# Elastic constant C11, bulk modulus and mean nearest-neighbour distance of crystals that contain oxygen

The 9 crystals that contain oxygen in the table below were treated with PBEsol+U in VASP, and their calculated elastic constant C11, bulk modulus and mean nearest-neighbour distance are listed.

```
crystal	structure	C11 (GPa)	bulk modulus (GPa)	mean nearest-neighbour distance (Å)
Cd2SeO	P-4m2	108.01	69.4	2.38
Ba2ZnTeO6	Fm-3m	165.52	131.0	2.15
Sr2ZnTeO6	Fm-3m	212.62	140.3	2.11
MgO	rock salt	300.19	161.1	2.10
HfPbO3	cubic perovskite	362.65	182.4	2.22
CrPbO3	cubic perovskite	220.88	184.5	2.08
PbTiO3	cubic perovskite	322.49	185.9	2.14
NiO	rock salt	379.80	206.2	2.06
TiSiO4	I-4m2	379.48	210.4	1.80
```

Broadly speaking, the elastic constant C11 follows the bulk modulus: where one is higher, the other is usually higher. The comparison of CrPbO3 with MgO runs counter to this trend. Although CrPbO3 has the higher bulk modulus of the two (184.5 GPa against 161.1 GPa), its elastic constant C11 is lower (220.88 GPa against 300.19 GPa). Of the crystals considered, NiO has the highest elastic constant C11, at 379.80 GPa, whereas Cd2SeO, at 108.01 GPa, has the lowest.